# Table of bulk modulus and mean nearest-neighbour distance for crystals of two elements

The following table gives calculated values for 15 crystals of two elements: the bulk modulus and mean nearest-neighbour distance, obtained with r2SCAN in VASP 6.6.1.

| crystal | structure | bulk modulus (GPa) | mean nearest-neighbour distance (Å) |
|---|---|---|---|
| GeO2 | P3_121 | 43.88 | 1.761 |
| ScF3 | ReO3 type | 93.78 | 2.021 |
| VC | rock salt | 324.52 | 2.074 |
| MnSi2 | P4/mmm | 185.34 | 2.331 |
| GaFe3 | Cu3Au type | 172.43 | 2.574 |
| VSe | Cmcm | 85.22 | 2.637 |
| AlSe | rock salt | 69.73 | 2.716 |
| RuSn2 | I4/mcm | 133.62 | 2.788 |
| YPd3 | Cu3Au type | 139.01 | 2.898 |
| CsP2 | cubic Laves | 45.63 | 3.130 |
| SnTe | NiAs type | 40.22 | 3.213 |
| BaS | rock salt | 44.33 | 3.226 |
| KBi2 | cubic Laves | 32.01 | 3.568 |
| CsCl | CsCl type | 18.73 | 3.587 |
| BaHg | CsCl type | 26.96 | 3.600 |

The highest bulk modulus belongs to VC, at 324.52 GPa. The lowest bulk modulus belongs to CsCl, at 18.73 GPa. There is a general trend in the table. When the bulk modulus is higher, the mean nearest-neighbour distance is in most cases smaller. Compare YPd3 with GeO2: the bulk modulus is higher for YPd3 (139.01 GPa) than for GeO2 (43.88 GPa), while the mean nearest-neighbour distance of YPd3 (2.898 Å) is larger than that of GeO2 (1.761 Å). This is an exception to the tendency. Although GeO2 and BaS are nearly equal in bulk modulus, 43.88 GPa against 44.33 GPa, they differ clearly in mean nearest-neighbour distance, 1.761 Å against 3.226 Å.